For 8 crystals of two elements, the Fermi velocity and mean nearest-neighbour distance were calculated with PBEsol, using Quantum ESPRESSO. The results are given in the table below.

| crystal | mean Fermi velocity (×10⁵ m/s) | mean nearest-neighbour distance (Å) |
|---|---|---|
| CrGe (zinc blende) | 1.711 | 2.381 |
| CrGe (NiAs type) | 1.780 | 2.463 |
| TiSi (CsCl type) | 2.571 | 2.666 |
| CoNi (R-3m) | 3.519 | 2.443 |
| AuCl (rock salt) | 3.873 | 2.717 |
| TaAl (CsCl type) | 4.359 | 2.766 |
| AlAs (rock salt) | 7.599 | 2.626 |
| PbBi (WC type) | 11.504 | 3.419 |

In most cases, the crystals with a larger mean nearest-neighbour distance are also those with a higher Fermi velocity. The tendency does not hold for every pair. For AuCl, the mean nearest-neighbour distance is larger than for AlAs (2.717 Å and 2.626 Å), but the Fermi velocity is lower (3.873 ×10⁵ m/s and 7.599 ×10⁵ m/s). For TiSi and AlAs, the mean nearest-neighbour distance is nearly equal (2.666 Å and 2.626 Å), while the Fermi velocity differs markedly (2.571 ×10⁵ m/s and 7.599 ×10⁵ m/s). The mean nearest-neighbour distance ranges from 2.381 Å for CrGe (zinc blende) to 3.419 Å for PbBi.